Fermi velocity, density of states near the Fermi level and mean nearest-neighbour distance for crystals that contain zirconium

The table lists Fermi velocity, density of states near the Fermi level and mean nearest-neighbour distance for 8 crystals that contain zirconium, calculated with rVV10 in Quantum ESPRESSO.

| crystal | mean Fermi velocity (×10⁵ m/s) | DOS within 0.2 eV of the Fermi level (states/eV per atom) | mean nearest-neighbour distance (Å) |
|---|---|---|---|
| ZrSi (rock salt) | 4.365 | 0.25 | 2.7131 |
| ZrN (rock salt) | 9.796 | 0.35 | 2.3133 |
| ZrAs (rock salt) | 7.038 | 0.53 | 2.7578 |
| Zr2HC (R-3m) | 3.997 | 0.53 | 2.3290 |
| ZrAg (P4/nmm) | 4.771 | 0.58 | 2.9398 |
| ZrAg (R-3m) | 3.788 | 1.15 | 3.0499 |
| ZrCu (CsCl type) | 2.852 | 1.43 | 2.8424 |
| ZrAg (CsCl type) | 2.749 | 1.58 | 2.9940 |

Mean nearest-neighbour distance ranges from 2.3133 Å for ZrN to 3.0499 Å for ZrAg (R-3m). By and large, the crystals with the larger mean nearest-neighbour distance are also those with the higher density of states near the Fermi level. Against this tendency, the mean nearest-neighbour distance of ZrSi exceeds that of ZrN (2.7131 Å against 2.3133 Å), while its density of states near the Fermi level is lower: 0.25 states/eV per atom against 0.35 states/eV per atom.